This table holds shear modulus, Poisson's ratio and bulk modulus for 15 crystals that contain titanium, each obtained from MACE-MPA-0 calculations run in MACE.

| crystal | structure | shear modulus (GPa) | Poisson's ratio | bulk modulus (GPa) |
|---|---|---|---|---|
| TiAlAgTe4 | I-4 | 7.0 | 0.307 | 15.9 |
| HfTiV2O8 | Pm | 22.6 | 0.367 | 77.2 |
| Sr2TiIrS6 | I4/m | 29.7 | 0.334 | 79.6 |
| TiNbO4 | Pca2_1 | 52.5 | 0.356 | 164.9 |
| YScTi2O6 | P-3m1 | 54.1 | 0.360 | 175.5 |
| TiCo2Mo | Cmmm | 61.7 | 0.361 | 201.8 |
| TiVSiC | R3m | 71.4 | 0.314 | 167.7 |
| Ti2TaNbO8 | Pmmm | 79.5 | 0.323 | 198.6 |
| ZrTiSi2 | P2_1/m | 93.9 | 0.241 | 149.8 |
| TiRu | CsCl type | 101.9 | 0.308 | 231.8 |
| ZrHfTi2N4 | Cmme | 130.4 | 0.284 | 257.8 |
| HfTiN2 | C2/m | 132.4 | 0.279 | 255.7 |
| ZrHfTi2N4 | C2/m | 132.8 | 0.276 | 252.4 |
| HfTi2CN2 | P-3m1 | 177.2 | 0.223 | 260.5 |
| TiTa3C4 | Pm-3m | 223.1 | 0.236 | 348.9 |

The Poisson's ratio is highest for HfTiV2O8 at 0.367 and lowest for HfTi2CN2 at 0.223. A higher Poisson's ratio tends to go with a lower shear modulus in this set. Counterexample: TiCo2Mo, Poisson's ratio 0.361, shear modulus 61.7 GPa, against TiAlAgTe4, Poisson's ratio 0.307, shear modulus 7.0 GPa. The Poisson's ratio is higher for TiCo2Mo, the shear modulus higher.